Below are 10 crystals that contain silicon. For each one the elastic constant C12, elastic constant C13 and effective electron mass were calculated with GFN1-xTB, using tblite.

| crystal | structure | C12 (GPa) | C13 (GPa) | electron mass (mₑ) |
|---|---|---|---|---|
| ZrSi5N8 | I-4 | 183.91 | 161 | 4.1 |
| TiSi5N8 | I-4 | 167.56 | 160 | 3.9 |
| Si4SnC5 | I-4m2 | 57.37 | 134 | 0.4 |
| Si5PbN8 | I-4 | 145.17 | 134 | 0.9 |
| Si4PbC5 | I-4 | 105.49 | 131 | 0.4 |
| ZrSi4GeN8 | R3m | 97.69 | 127 | 1.4 |
| Si2PbN4 | I-42d | 101.08 | 104 | 0.6 |
| TiSi3C4 | R3m | 130.02 | 99 | 2.2 |
| Si3GeC4 | P3m1 | 118.83 | 81 | 0.5 |
| Si6Ge7Sn | R3 | 51.98 | 46 | 0.3 |

Of all the crystals, ZrSi5N8 has the largest effective electron mass. It is 4.1 mₑ. At the other end stands Si6Ge7Sn, with 0.3 mₑ. There is a trend. A larger effective electron mass tends to go with a higher elastic constant C12.

Compare ZrSi4GeN8 and Si3GeC4. The effective electron mass is larger for ZrSi4GeN8, 1.4 mₑ against 0.5 mₑ. Still, the elastic constant C12 of ZrSi4GeN8 is lower, 97.69 GPa against 118.83 GPa. The mean effective electron mass is 2.2 mₑ for the 5 crystals that contain nitrogen. For the others it is 0.8 mₑ.